# Net spin moments per atom of crystals that contain sulfur

Calculated net spin moments per atom of 16 crystals that contain sulfur (HSE06, VASP 6.6.1). Before these calculations, each structure was relaxed with PBEsol. The formula alone gives the mean atomic mass. It is not a calculated result.

\begin{tabular}{lrr}
\hline
crystal & net moment per atom (μB) & mean atomic mass (u) \\
\hline
MnBiSeS (P3m1) & 1.05 & 94 \\
NaCrS2 (R-3m) & 0.75 & 35 \\
MnCu2SnS4 (I-42m) & 0.62 & 54 \\
BaMnS3 (P6\_3/mmc) & 0.60 & 58 \\
MnIn2AgSe2S2 (Fmm2) & 0.58 & 77 \\
MnIn2AgS4 (I-42m) & 0.56 & 65 \\
Li2FeS3 (C2/m) & 0.33 & 28 \\
MnS2 (Pa-3) & 0.33 & 40 \\
CoS2 (Pa-3) & 0.33 & 41 \\
HfVS4 (Pc) & 0.17 & 60 \\
Ti2TaVS8 (Cmm2) & 0.15 & 49 \\
VSn3Se2S6 (C2) & 0.08 & 63 \\
Mn2SeS (C2/m) & 0.00 & 55 \\
MnS2 (Pnnm) & 0.00 & 40 \\
MnZnS2 (Cm) & 0.00 & 46 \\
FeCu2SnS4 (Fmm2) & 0.00 & 54 \\
\hline
\end{tabular}

The mean atomic mass does not follow the net spin moment per atom in any clear way here.